**Calculated band gap and ionisation energy of films that contain aluminium**

We calculate the band gap and ionisation energy of 12 films that contain aluminium with HSE06@PBE, using GPAW, and collect the values in the table below. The crystal structures come from an earlier relaxation with PBEsol.

<table>
<tr><th>crystal</th><th>crystal structure</th><th>film</th><th>band gap (eV)</th><th>ionisation energy (eV)</th></tr>
<tr><td>Sr3AlN3(0001)</td><td>P6_3/m</td><td>13.3 Å</td><td>1.5</td><td>4.2</td></tr>
<tr><td>AlGaInAs3(100)</td><td>Imm2</td><td>6.2 Å</td><td>0.7</td><td>5.3</td></tr>
<tr><td>AlIn2P3(010)</td><td>Imm2</td><td>12.2 Å</td><td>1.9</td><td>5.7</td></tr>
<tr><td>Al2InAsP2(100)</td><td>Imm2</td><td>6.0 Å</td><td>1.1</td><td>5.8</td></tr>
<tr><td>AlAs(11-20)</td><td>wurtzite</td><td>10.0 Å</td><td>2.2</td><td>5.9</td></tr>
<tr><td>AlIn2N3(010)</td><td>Imm2</td><td>10.2 Å</td><td>1.6</td><td>5.9</td></tr>
<tr><td>Al5As2P3(110)</td><td>–</td><td>10 Å, As at the surface</td><td>1.5</td><td>5.9</td></tr>
<tr><td>Al3Ga2AsP4(010)</td><td>Cm</td><td>7.8 Å</td><td>2.0</td><td>6.0</td></tr>
<tr><td>NaLiAl2Se4(110)</td><td>C222_1</td><td>13.2 Å</td><td>3.4</td><td>6.1</td></tr>
<tr><td>Al5As4P(010)</td><td>Cm</td><td>4.0 Å</td><td>2.7</td><td>6.1</td></tr>
<tr><td>Al3InN4(010)</td><td>Cm</td><td>8.0 Å</td><td>2.8</td><td>6.3</td></tr>
<tr><td>AlN(10-10)</td><td>wurtzite</td><td>13.5 Å</td><td>4.0</td><td>6.6</td></tr>
</table>

The ionisation energy and the band gap largely go together: a higher ionisation energy usually comes with a larger band gap. The tendency does not hold for Al5As2P3(110) and AlIn2P3(010). With 5.9 eV against 5.7 eV, Al5As2P3(110) has the higher ionisation energy, yet its band gap is smaller: 1.5 eV against 1.9 eV. The ionisation energy is highest for AlN(10-10), at 6.6 eV, and lowest for Sr3AlN3(0001), at 4.2 eV.